Minimum optical phonon frequency, formation energy and maximum zone-centre phonon frequency without LO shift for a set of crystals of four elements

We report the minimum optical phonon frequency, formation energy and maximum zone-centre phonon frequency without LO shift of 19 crystals of four elements, calculated at the MACE-MPA-0 level with MACE 0.3.16.

```
crystal      structure  min. optical phonon at Γ (cm⁻¹)  formation energy (eV/atom)  max. phonon at Γ, no LO shift (cm⁻¹)
AgSbTeSe          P3m1                             44.8                     −0.1220                                   139
PdPtBiSb          P3m1                             62.6                     −0.3901                                   164
LaInRh2Sb         I4mm                             69.5                     −0.6798                                   192
GaIn3Te2S2        F222                            −62.0                     −0.3187                                   310
LiMg2In2Pd3      P-4m2                             61.0                     −0.5964                                   330
Li2CdSi2Sn         R3m                             57.0                     −0.0719                                   337
SiGeSn2S8         Imm2                           −263.5                     −0.1406                                   361
Mg2SiSnAs4          C2                             49.5                     −0.3045                                   364
SrTi2SnS6       P4/mmm                           −134.8                     −1.0912                                   398
ScZnAuC2         P-4m2                           −148.4                      0.7416                                   406
Ta2Mo2CN3         P3m1                             57.5                     −0.5479                                   543
Na2HgGeO4         Pmm2                           −320.2                     −1.2426                                   545
ZrTa2NbO8        P-4m2                           −129.4                     −2.7678                                   578
Zr2Hf2NbO10       R-3m                             69.4                     −3.3447                                   605
ThFe2SiC          Cmcm                             80.3                     −0.5301                                   687
BaAl2SnO6          R32                           −210.0                     −2.4259                                   722
ZrTiN2O             Cc                            147.1                     −2.0169                                   737
Na2LiNbO4        P-6m2                            −80.0                     −1.9666                                   799
ZrSiN2O             Cm                            126.8                     −1.7232                                   814
```

The formation energy and the maximum zone-centre phonon frequency without LO shift broadly move in opposite directions: where the formation energy is higher, the maximum zone-centre phonon frequency without LO shift is mostly lower. An exception appears for ScZnAuC2 and LaInRh2Sb, where ScZnAuC2 has the higher formation energy (0.7416 eV/atom against −0.6798 eV/atom) but a higher maximum zone-centre phonon frequency without LO shift (406 cm⁻¹ against 192 cm⁻¹). We see the same departure for ZrSiN2O compared with Zr2Hf2NbO10. The formation energy is higher for ZrSiN2O (−1.7232 eV/atom against −3.3447 eV/atom), yet the maximum zone-centre phonon frequency without LO shift is higher for ZrSiN2O (814 cm⁻¹ against 605 cm⁻¹).

Negative entries in the table of phonon frequencies stand for imaginary frequencies. Where they occur, the structure is not stable in the form considered.